**Crystals of three elements and their minimum direct gap and effective electron mass**

For this table we took 8 crystals of three elements and ran r2SCAN calculations in GPAW 26.7.0 to get their minimum direct gap and effective electron mass. We did not relax the structures in these runs. That had been done beforehand with LDA. The mean atomic mass in the table was not a calculated result. It followed directly from the formula.

```
crystal     structure  minimum direct gap (eV)  electron mass (mₑ)  mean atomic mass (u)
MgSiO3            R-3                     7.45               0.411                    20
TiSiO4           Cmmm                     1.59               0.909                    23
AlGaO3            R3c                     5.08               0.361                    29
MgGeO3            R-3                     5.10               0.366                    29
Al3InN4         Pm-3m                     4.20               0.362                    31
MgSnO3            R-3                     3.87               0.329                    38
CsKO     half-Heusler                     2.82               0.381                    63
CuSbI4           P2/m                     0.72               0.237                   115
```

Looking down the effective electron mass column, TiSiO4 came out on top with 0.909 mₑ, while CuSbI4 was at the other end with 0.237 mₑ. We saw effective electron mass run against mean atomic mass in the main, so that a higher mean atomic mass usually went with a smaller effective electron mass. Take CsKO and AlGaO3. CsKO had a higher mean atomic mass (63 u vs. 29 u) but a larger effective electron mass (0.381 mₑ vs. 0.361 mₑ), which went against the trend. Down the group, MgSiO3 0.411 mₑ, MgGeO3 0.366 mₑ, MgSnO3 0.329 mₑ, each step gave a smaller value of effective electron mass than the one before.